# Maximum atomic spin moment, density and lattice parameter a of crystals of space group P3m1 that contain sulfur

The table below lists the maximum atomic spin moment, density and lattice parameter a of 6 crystals of space group P3m1 that contain sulfur, all calculated with PBE+D3(BJ) in VASP 6.6.1.

| crystal | max. spin moment of an atom (μB) | density (g/cm³) | a (Å) |
|---|---|---|---|
| VWTe2SeS | 0.774 | 7.956 | 3.36 |
| V2Sn3Se2S8 | 1.230 | 4.661 | 3.56 |
| ReMoSe3S | 0.151 | 8.064 | 3.24 |
| VReTeS3 | 0.601 | 6.796 | 3.29 |
| V4Te3Se2S3 | 0.825 | 5.939 | 3.30 |
| V2Mo2TeS7 | 0.766 | 5.080 | 3.19 |

The largest lattice parameter a belongs to V2Sn3Se2S8 (3.56 Å), the smallest lattice parameter a to V2Mo2TeS7 (3.19 Å). There is a tendency in the table: a larger maximum atomic spin moment mostly comes with a larger lattice parameter a. The tendency does not hold for V4Te3Se2S3 and VWTe2SeS. The maximum atomic spin moment of V4Te3Se2S3 is larger, 0.825 μB compared with 0.774 μB, but its lattice parameter a, 3.30 Å, is smaller than that of VWTe2SeS, 3.36 Å.